Each row is one of 12 titanium vacancies. The columns give the defect formation energy, outward shift of the neighbours and density of states near the Fermi level. These were calculated in VASP 6.6.1 with r2SCAN.

| crystal | crystal structure | defect | defect formation energy (eV) | mean outward shift of neighbours (Å) | DOS within 0.4 eV of the Fermi level (states/eV per atom) |
|---|---|---|---|---|---|
| TiMoN2 | P-3m1 | Ti vacancy, cell of 35 atoms | 3.868 | 0.10 | 0.45 |
| HfTiC2 | P4/mmm | Ti vacancy, cell of 31 atoms | 8.759 | 0.14 | 0.25 |
| Ti2CS | P6_3/mmc | Ti vacancy, cell of 31 atoms | 4.579 | 0.10 | 0.32 |
| TiAl2 | Pmmn | Ti vacancy, cell of 23 atoms | 1.793 | -0.05 | 0.66 |
| Ti3NbC2 | Imm2 | Ti vacancy (site 1 of 3), cell of 23 atoms | 4.261 | 0.04 | 0.54 |
| ZrTi2CN2 | I4mm | Ti vacancy (next to 4 C and 2 N), cell of 29 atoms | 5.566 | 0.09 | 0.26 |
| TiTaC2 | P4/mmm | Ti vacancy, cell of 31 atoms | 6.345 | 0.08 | 0.23 |
| TiIrSi2 | Pmc2_1 | Ti vacancy, cell of 31 atoms | 1.345 | -0.11 | 0.50 |
| Ti3Al8Mo | Amm2 | Ti vacancy (site 3 of 3), cell of 35 atoms | 1.679 | -0.04 | 0.45 |
| Ti5CN4 | C2/m | Ti vacancy (next to 1 C and 5 N), cell of 29 atoms | 3.874 | 0.08 | 0.29 |
| TiAl3 | C2/m | Ti vacancy, cell of 23 atoms | 2.272 | 0.00 | 0.58 |
| ZrHfTiN3 | P3m1 | Ti vacancy, cell of 23 atoms | 2.885 | 0.10 | 0.28 |

The defect formation energy is highest for the Ti vacancy in HfTiC2 (8.759 eV) and lowest for the Ti vacancy in TiIrSi2 (1.345 eV). Crystals with a higher density of states near the Fermi level mostly have a lower defect formation energy. Compare the Ti vacancy in Ti3NbC2 and the Ti vacancy in ZrHfTiN3. The Ti vacancy in Ti3NbC2 has a higher density of states near the Fermi level, 0.54 states/eV per atom against 0.28 states/eV per atom. Yet its defect formation energy is higher, 4.261 eV against 2.885 eV. The Ti vacancy in TiAl2 and the Ti vacancy in TiIrSi2 are another exception. The Ti vacancy in TiAl2 has the higher density of states near the Fermi level (0.66 states/eV per atom against 0.50 states/eV per atom), but its defect formation energy is higher: 1.793 eV against 1.345 eV. Among the crystals, 6 contain carbon. On average, their defect formation energy is 5.564 eV. The remaining crystals average 2.307 eV.